Results for crystals of space group P3m1: mean nearest-neighbour distance and density

The mean nearest-neighbour distance and density of 13 crystals of space group P3m1 were computed at the SevenNet-l3i5 level with SevenNet 0.13.0. The table below collects the results. The column for mean atomic mass was derived from the chemical formula, not calculated.

| crystal | mean nearest-neighbour distance (Å) | density (g/cm³) | mean atomic mass (u) |
|---|---|---|---|
| Al5GaP6 | 2.38 | 2.6 | 32.5 |
| Mg3Se2S | 2.53 | 2.8 | 43.8 |
| SiC5 | 1.59 | 3.5 | 14.7 |
| AlGa2As2P | 2.42 | 4.3 | 57.9 |
| MgZnTe2 | 2.73 | 4.5 | 86.2 |
| Ga2PN | 2.09 | 4.7 | 46.1 |
| AgAsSe2 | 2.53 | 5.0 | 85.2 |
| Cd5PbSe3S3 | 2.63 | 5.2 | 91.9 |
| MgCd3Cu2O6 | 2.08 | 5.7 | 48.7 |
| ZrNb3C2N2 | 2.24 | 7.6 | 52.7 |
| FeNiCu | 2.44 | 9.0 | 59.4 |
| CoCu2AuSn4 | 2.60 | 9.1 | 107.2 |
| TiAlCo8W2 | 2.44 | 10.5 | 76.2 |

Of all entries, the mean nearest-neighbour distance of MgZnTe2 was largest (2.73 Å), and that of SiC5 was smallest (1.59 Å). As a tendency, the mean atomic mass was higher for crystals with a larger mean nearest-neighbour distance. Mg3Se2S was an exception when compared with AlGa2As2P. Its mean nearest-neighbour distance was larger, 2.53 Å against 2.42 Å, and yet its mean atomic mass was lower, 43.8 u against 57.9 u.